This table holds calculated effective electron mass, minimum direct gap and mean nearest-neighbour distance for 7 single layers. I ran the calculations in Quantum ESPRESSO 7.5 at the LDA level.

| crystal | electron mass (mₑ) | minimum direct gap (eV) | mean nearest-neighbour distance (Å) |
|---|---|---|---|
| PtO2 | 1.4 | 2.24 | 2.007 |
| PbF4 | 1.1 | 3.08 | 2.021 |
| GeF4 | 0.7 | 5.06 | 1.764 |
| CdI2 | 0.4 | 2.57 | 2.940 |
| PtS2 | 0.4 | 1.90 | 2.362 |
| CdBr2 | 0.3 | 3.23 | 2.736 |
| PbIF | 0.3 | 2.67 | 2.764 |

The mean nearest-neighbour distance ranges from 1.764 Å for GeF4 to 2.940 Å for CdI2. In most pairs of crystals, the one with the larger mean nearest-neighbour distance has the smaller effective electron mass. The tendency does not hold for CdI2 and CdBr2. The mean nearest-neighbour distance of CdI2 is larger (2.940 Å against 2.736 Å), but its effective electron mass (0.4 mₑ) is larger than that of CdBr2 (0.3 mₑ).